Distance to the site's neighbours, density of states near the Fermi level and change in volume per atom of gallium-doped crystals

r2SCAN+rVV10 calculations in the unnamed plane-wave code supplied the distance to the site's neighbours, density of states near the Fermi level and change in volume per atom of the 15 gallium-doped crystals in the following table.

| crystal | crystal structure | defect | mean distance to neighbours (Å) | DOS within 0.4 eV of the Fermi level (states/eV per atom) | change in volume (%) |
|---|---|---|---|---|---|
| Cr3Si | Pm-3n | Ga-doped, cell of 32 atoms | 2.53 | 0.643 | 0.6 |
| NbAlCo2 | Heusler | Ga-doped, cell of 32 atoms | 2.58 | 0.244 | -0.1 |
| SnO | P4/nmm | Ga-doped, cell of 32 atoms | 2.14 | 0.085 | -2.9 |
| MgB2 | P6/mmm | Ga-doped, cell of 72 atoms | 2.01 | 0.213 | 2.0 |
| Nb4Sn3 | I4/mmm | Ga-doped, cell of 35 atoms | 3.13 | 0.535 | -0.8 |
| Al3In | R-3m | Ga-doped, −1.5% biaxial strain in the (111) plane, cell of 36 atoms | 2.88 | 0.383 | -0.8 |
| MnCo2Sn | Heusler | Ga-doped, cell of 32 atoms | 2.49 | 0.583 | -1.5 |
| NiIr2RuSi8 | Cmmm | Ga-doped, cell of 24 atoms | 2.58 | 0.257 | 1.5 |
| Ti3NbSi2Ge2 | Pm | Ga-doped, cell of 32 atoms | 2.82 | 0.527 | 0.3 |
| Co3Si | P6_3/mmc | Ga-doped, cell of 24 atoms | 2.49 | 0.923 | 5.4 |
| AlAs | NiAs type | Ga-doped, cell of 48 atoms | 2.65 | 0.192 | 0.3 |
| Ti3TaSi3Ge | Pmm2 | Ga-doped, cell of 32 atoms | 2.77 | 0.531 | -0.2 |
| HfNi2Si2 | I4/mmm | Ga-doped, cell of 25 atoms | 2.32 | 0.531 | 0.8 |
| Fe3Ge | Fm-3m | Ga-doped, cell of 32 atoms | 2.49 | 0.780 | 0.2 |
| LiNiCu2 | P4/mmm | Ga-doped, cell of 32 atoms | 2.51 | 0.403 | 0.6 |

The change in volume per atom and the density of states near the Fermi level show no evident connection here.